Here we have 6 crystals that contain nitrogen. Their formation energy and minimum direct gap were computed with PBE, using CP2K. The mean atomic mass simply comes from the formula and is not an output of the calculations.

| crystal | formation energy (eV/atom) | mean atomic mass (u) | minimum direct gap (eV) |
|---|---|---|---|
| Ga3AlN4 (P3m1) | −0.6879 | 36.52 | 2.070 |
| Sc4Al2InN7 (R3m) | −1.3727 | 31.90 | 1.662 |
| CaScGaN2 (R3m) | −1.0411 | 36.55 | 1.757 |
| GaNO4 (P3_221) | −0.4833 | 24.62 | 3.729 |
| GeSn5N8 (Pm) | 0.3916 | 55.59 | 0.243 |
| ScBN2 (R3m) | −0.7026 | 20.95 | 2.630 |

The largest minimum direct gap in the table belongs to GaNO4 (3.729 eV), the smallest to GeSn5N8 (0.243 eV). There is a clear tendency in the table for a higher mean atomic mass to come with a smaller minimum direct gap. Look at Ga3AlN4 and Sc4Al2InN7 to see that the rule is not strict: Ga3AlN4 has a higher mean atomic mass (36.52 u against 31.90 u), but a larger minimum direct gap (2.070 eV against 1.662 eV). Among the crystals that contain gallium, 3 in number, the mean minimum direct gap is 2.519 eV. For the other crystals it is 1.512 eV.